Calculated values of formation energy, shear modulus and bulk modulus for crystals of space group Amm2

The formation energy, shear modulus and bulk modulus of 12 crystals of space group Amm2 were computed at the SevenNet-0 level with SevenNet. The table below gives the results.

| crystal | formation energy (eV/atom) | shear modulus (GPa) | bulk modulus (GPa) |
|---|---|---|---|
| Zr3Ti3Al2Ni | -0.31 | 16 | 98 |
| AuPd5Sn2 | -0.44 | 16 | 133 |
| SrCa5GeSnO2 | -1.61 | 30 | 53 |
| Hf2VRu3Si3 | -0.83 | 46 | 199 |
| CdSnP2 | -0.07 | 13 | 49 |
| Ti4Ga2FeCo5 | -0.45 | 44 | 171 |
| HfVSi4 | -0.44 | 32 | 138 |
| Si2GeSnO8 | -2.01 | 126 | 240 |
| MgCoAu | -0.10 | 25 | 91 |
| MgZr4ZnO10 | -3.01 | 49 | 141 |
| Ba2ScTaO6 | -3.18 | 69 | 115 |
| MgGeSnO5 | -1.90 | 61 | 144 |

The highest formation energy in the table belonged to CdSnP2 (-0.07 eV/atom), the lowest to Ba2ScTaO6 (-3.18 eV/atom). Crystals with a higher shear modulus mostly had a lower formation energy. Ti4Ga2FeCo5 (shear modulus 44 GPa, formation energy -0.45 eV/atom) and SrCa5GeSnO2 (shear modulus 30 GPa, formation energy -1.61 eV/atom) did not fit: the crystal with the higher shear modulus had the higher formation energy. The 5 crystals that contain oxygen had a mean formation energy of -2.34 eV/atom. The others had a mean of -0.38 eV/atom.